Here are the calculated density of states near the Fermi level and work function of 11 films with (001) faces. Method: LDA, run in the unnamed code.

```
crystal         crystal structure                     film  DOS within 0.2 eV of the Fermi level (states/eV per atom)  work function (eV)
CaGe(001)                       –   8 Å, Ca at the surface                                                      0.491                 3.8
ZnSb2(001)                   Pa-3                   16.4 Å                                                      0.417                 4.8
Ag(001)                       fcc                   16.0 Å                                                      0.253                 4.7
Al(001)                       fcc                    4.0 Å                                                      0.528                 4.6
CaLaGe2(001)                    –   8 Å, La at the surface                                                      0.449                 2.9
ZnBi(001)                    Pbca                   12.3 Å                                                      0.209                 4.3
Ag2Au(001)                      –  12 Å, Au at the surface                                                      0.257                 5.5
Co2MoB4(001)                 Immm                   12.3 Å                                                      0.406                 5.4
Ag2Pt(001)                      –  12 Å, Pt at the surface                                                      0.656                 6.1
PaC2(001)                       –    9 Å, C at the surface                                                      0.793                 4.7
Ni3Sn2Sb2(001)               C2/m                   15.1 Å                                                      0.448                 4.4
```

Across the table, the density of states near the Fermi level ranges from 0.209 states/eV per atom for ZnBi(001) to 0.793 states/eV per atom for PaC2(001). In this set, the work function does not follow the density of states near the Fermi level in any clear way. CaLaGe2(001) and Ni3Sn2Sb2(001) match closely in density of states near the Fermi level, at 0.449 states/eV per atom and 0.448 states/eV per atom. In work function they differ clearly, at 2.9 eV and 4.4 eV.